### Computed surface energy and mean nearest-neighbour distance across films with (010) faces

This table collects calculated surface energy and mean nearest-neighbour distance for 12 films with (010) faces, obtained with PBEsol in VASP 6.6.1.

| crystal | crystal structure | film | surface energy (J/m²) | mean nearest-neighbour distance (Å) |
|---|---|---|---|---|
| WMo4(010) | Fmmm | 4.4 Å | 3.059 | 2.551 |
| TiCoSi(010) | Pnma | 7.3 Å | 2.880 | 2.312 |
| HfTiN(010) | Cmmm | 14.9 Å | 2.860 | 2.114 |
| PtIrSi2(010) | Pmc2_1 | 18.1 Å | 2.423 | 2.390 |
| Li2AlGaO4(010) | C2/m | 7.1 Å | 1.896 | 1.896 |
| PtSi(010) | Pnma | 3.6 Å | 1.384 | 2.429 |
| MgZn2O3(010) | Imm2 | 4.8 Å | 1.105 | 1.882 |
| TiNiS2(010) | Imm2 | 11.2 Å | 1.075 | 2.257 |
| Ga5SbAs4(010) | Cm | 6.1 Å | 0.677 | 2.465 |
| PdSeS(010) | P2_1/c | 11.5 Å | 0.644 | 2.263 |
| GeSnS2(010) | Cm | 7.7 Å | 0.243 | 2.498 |
| Li2TaNbO6(010) | Amm2 | 13.1 Å | 0.191 | 1.886 |

Sorting by mean nearest-neighbour distance gives no clear order in surface energy. The surface energy ranges from 0.191 J/m² for Li2TaNbO6(010) to 3.059 J/m² for WMo4(010). With 1.896 Å and 1.886 Å, the mean nearest-neighbour distance of Li2AlGaO4(010) and Li2TaNbO6(010) is almost equal. Their surface energy differs clearly, 1.896 J/m² for Li2AlGaO4(010) and 0.191 J/m² for Li2TaNbO6(010). The mean surface energy is 0.654 J/m² among the 3 crystals that contain sulfur and 1.831 J/m² among the others.